Computed Young's modulus and Debye temperature for selected crystals of space group Pmn2_1

For this exercise, the Young's modulus and Debye temperature of 15 crystals of space group Pmn2_1 were calculated with SevenNet-l3i5, using SevenNet, and collected in the table below.

| crystal | Young's modulus (GPa) | elastic Debye temperature (K) |
|---|---|---|
| PdPtGe2 | 69.53 | 197.2 |
| ZnNiB | 139.13 | 411.8 |
| La2SeSO | 57.79 | 228.0 |
| Ti2Ni2SiGe | 161.71 | 431.3 |
| Ca2Zr2SO5 | 153.19 | 510.6 |
| SiGe2 | 91.59 | 339.1 |
| YTaO4 | 52.08 | 253.2 |
| TiWO5 | 142.88 | 439.0 |
| GaAlSb2 | 44.02 | 203.2 |
| Ir2SiGe | 128.61 | 254.3 |
| InCuAgSn | 18.50 | 109.8 |
| Zr2SO3 | 134.39 | 420.1 |
| Pd2SiGe | 83.49 | 255.9 |
| SrIr2PbO6 | 144.09 | 328.9 |
| InNi2Bi | 68.15 | 199.1 |

The table showed a tendency for the Young's modulus to be higher in crystals whose Debye temperature was higher. For YTaO4 compared with PdPtGe2, the tendency was reversed. The Debye temperature was 253.2 K against 197.2 K, while the Young's modulus was 52.08 GPa against 69.53 GPa, so YTaO4 had the higher Debye temperature and still the lower Young's modulus. The Debye temperature was highest for Ca2Zr2SO5 and lowest for InCuAgSn, with values of 510.6 K and 109.8 K.